Elastic constant C11 and bulk modulus of crystals of space group P3m1

The elastic constant C11 and bulk modulus of 13 crystals of space group P3m1 were calculated with UPET at the PET-OMAD-S level and are collected in the table.

| crystal | C11 (GPa) | bulk modulus (GPa) |
|---|---|---|
| Y3Sc2GaN6 | 326 | 180 |
| NbGaC2 | 243 | 155 |
| MgZn2O3 | 209 | 134 |
| AlB2AsP2 | 200 | 112 |
| Si7C | 163 | 99 |
| Ga3P2N | 161 | 96 |
| Sc2CS | 102 | 81 |
| MgZn2CdS4 | 96 | 65 |
| Zn3Cd3TeS5 | 89 | 61 |
| Zn5CdTe3S3 | 86 | 55 |
| Ga2In4Sb3P3 | 90 | 53 |
| Si2SnPb | 87 | 52 |
| ZnBeCd4Te4Se2 | 59 | 46 |

On the whole, the elastic constant C11 is higher where the bulk modulus is higher. Not every pair fits. Zn3Cd3TeS5 has a bulk modulus of 61 GPa and Ga2In4Sb3P3 one of 53 GPa, yet the elastic constant C11 of Zn3Cd3TeS5 (89 GPa) is lower than that of Ga2In4Sb3P3 (90 GPa). The highest bulk modulus belongs to Y3Sc2GaN6 (180 GPa), the lowest bulk modulus to ZnBeCd4Te4Se2 (46 GPa).